Minimum direct gaps across crystals that contain oxygen

For 10 crystals that contain oxygen, the table gives minimum direct gaps. Everything in it was computed with r2SCAN in the unnamed code. Before these calculations, the structures had been relaxed with PBE, which is another method. The values for mean atomic mass follow from the formula alone and weren't calculated.

\begin{tabular}{lrrr}
\hline
crystal & structure & minimum direct gap (eV) & mean atomic mass (u) \\
\hline
MnRh2O4 & spinel & 1.19 & 46.4 \\
Zr2TiO6 & Immm & 2.14 & 36.3 \\
TiWO5 & Pmn2\_1 & 2.19 & 44.5 \\
SrSnO3 & Imma & 2.27 & 50.9 \\
Mg4CdO5 & R-3m & 2.93 & 29.0 \\
TiSnO4 & P2\_1 & 3.31 & 38.4 \\
TiO2 & P3\_221 & 3.87 & 26.6 \\
ScBiO3 & R3m & 3.88 & 60.4 \\
SrMgO2 & Pnma & 4.21 & 36.0 \\
SrHfO3 & Imma & 4.63 & 62.8 \\
\hline
\end{tabular}

- There's no clear trend linking the minimum direct gap to the mean atomic mass among these crystals.
- Of all the crystals listed, SrHfO3 has the largest minimum direct gap and MnRh2O4 the smallest minimum direct gap: 4.63 eV and 1.19 eV, respectively.
- Compare Zr2TiO6 (mean atomic mass 36.3 u, minimum direct gap 2.14 eV) with SrMgO2 (mean atomic mass 36.0 u, minimum direct gap 4.21 eV): close in the first, clearly apart in the second.